For 10 crystals that contain thallium, we calculated the band gaps with PW91 in GPAW, and the results are gathered in the table below. The crystal structures used here had been relaxed beforehand with PBE. We should keep in mind that the mean atomic mass comes from the formula alone, not from the calculations.

| crystal | structure | band gap (eV) | mean atomic mass (u) |
|---|---|---|---|
| TlFe3Se3 | P6_3/m | 0.000 | 87.0 |
| TlFe3Te3 | P6_3/m | 0.000 | 107.8 |
| YTlPdO4 | I4mm | 0.000 | 66.2 |
| Lu2ScTl9 | P-3m1 | 0.000 | 186.2 |
| TlFe3S3 | P6_3/m | 0.000 | 66.9 |
| Tl3PBr6 | Fm-3m | 0.660 | 112.4 |
| InTl2SbS4 | I-42m | 0.884 | 96.7 |
| MgTlH3 | cubic perovskite | 0.912 | 46.3 |
| ScTlS2 | P6_3/mmc | 0.926 | 78.4 |
| NbTl3Se4 | I-43m | 2.091 | 127.7 |

We find no clear connection between the band gap and the mean atomic mass in these crystals.